**A table of density, effective hole mass and mean nearest-neighbour distance for crystals that contain titanium**

Listed below are the density, effective hole mass and mean nearest-neighbour distance of 11 crystals that contain titanium, as calculated using AM05 and the SIESTA code. The mean atomic mass is listed for reference. It was not computed. It is fixed by the formula.

| crystal | density (g/cm³) | mean atomic mass (u) | hole mass (mₑ) | mean nearest-neighbour distance (Å) |
|---|---|---|---|---|
| TiO2 (rutile) | 4.25 | 26.6 | 2.72 | 1.945 |
| TiNiGe (half-Heusler) | 6.83 | 59.7 | 0.88 | 2.418 |
| PbTiO3 (cubic perovskite) | 8.26 | 60.6 | 0.42 | 2.131 |
| BaSr2Ti3O9 (P-3m1) | 5.49 | 40.0 | 1.11 | 2.119 |
| Ti2SN2 (Cmc2_1) | 2.92 | 31.2 | 1.40 | 1.973 |
| TiPbSeO2 (P4mm) | 6.86 | 73.2 | 0.56 | 2.177 |
| TiO2 (C2/m) | 3.72 | 26.6 | 3.66 | 1.853 |
| ZrTiPb2O6 (P4/mmm) | 8.10 | 64.9 | 0.44 | 2.147 |
| TiTlPSe5 (C2/m) | 4.89 | 84.8 | 1.00 | 2.411 |
| PbTiO3 (P4mm) | 8.04 | 60.6 | 0.46 | 2.022 |
| KTiBiO4 (P4/nmm) | 6.07 | 51.4 | 1.14 | 2.110 |

- Which crystal has the highest density? It is PbTiO3 (cubic perovskite), at 8.26 g/cm³. The lowest belongs to Ti2SN2, at 2.92 g/cm³.
- The density and the effective hole mass tend to move in opposite directions in this table. A crystal with a higher density will most often have a smaller effective hole mass. A few may break the pattern.
- The trend does not hold for every pair. Compare KTiBiO4 with TiTlPSe5. The density of KTiBiO4 is 6.07 g/cm³, that of TiTlPSe5 is 4.89 g/cm³. But the effective hole mass of KTiBiO4 is larger, at 1.14 mₑ against 1.00 mₑ.
- In this table, 4 crystals contain lead. Their mean density is 7.81 g/cm³. The remaining crystals average 4.88 g/cm³.